### Point defects in crystals that contain germanium, calculated distance to the site's neighbours, maximum gap near the Fermi level and change in volume per atom

This record gives calculated distance to the site's neighbours, maximum gap near the Fermi level and change in volume per atom for 10 point defects in crystals that contain germanium. The calculations were run in GPAW with r2SCAN.

```
crystal,crystal structure,defect,mean distance to neighbours (Å),max. gap near the Fermi level (eV),change in volume (%)
Ca2Ge,Pnma,25% As,3.227,0.86,-0.1
SiGe2,I-4m2,"Sn-doped, cell of 30 atoms",2.584,0.71,1.5
Si4Ge,Cm,"Mg-doped, cell of 30 atoms",2.573,0.52,1.8
CdGeP2,I-42d,"Se-doped, cell of 32 atoms",2.523,0.67,1.7
Si3Ge,P3m1,25% As,2.438,0.32,0.0
SiGe,R-3m,"P-doped, cell of 32 atoms",2.414,0.41,-0.8
Si5Ge2C,I-4,"As-doped, cell of 32 atoms",2.395,0.47,0.0
Si5Ge,Cmc2_1,25% P,2.339,0.20,-1.1
GeC,zinc blende,6.25% P,2.271,1.29,3.5
GeO2,rutile,12.5% F,2.096,1.25,7.4
```

The data showed no consistent trend between the distance to the site's neighbours and the change in volume per atom.